The following table gathers calculated net spin moments per atom for 12 crystals that contain nickel. The calculations were performed in Quantum ESPRESSO at the RPBE level. Before these calculations, the structures were relaxed using PBE. The mean atomic mass depends only on the formula and is therefore not a calculated quantity.

```
crystal      structure  mean atomic mass (u)  net moment per atom (μB)
Mn2Co3Ni3        P-4m2                 57.84                      1.40
Co2NiPd          P-6m2                 70.74                      1.17
Co2NiRu          P-6m2                 69.41                      0.94
V2CoNiSi2        P-4m2                 45.95                      0.12
Co2NiCu4Pt        P4mm                 78.23                      0.52
V2CoNiSiGe  I2_12_12_1                 53.37                      0.14
AlCo2Ni          P-6m2                 50.89                      0.88
MnNiP            P-62m                 48.20                      0.82
CoNiCu2           P4mm                 61.18                      0.55
Fe3Co2Ni        P4/mmm                 57.35                      2.08
MnNi3       Cu3Au type                 57.75                      1.23
FeNi2             Cmmm                 57.74                      1.37
```

The extremes of net spin moment per atom are found in Fe3Co2Ni (2.08 μB) and V2CoNiSi2 (0.12 μB). No evident connection between the mean atomic mass and the net spin moment per atom emerges from these values. Although the mean atomic mass of Fe3Co2Ni, 57.35 u, is close to that of MnNi3, 57.75 u, their net spin moments per atom differ markedly, at 2.08 μB and 1.23 μB.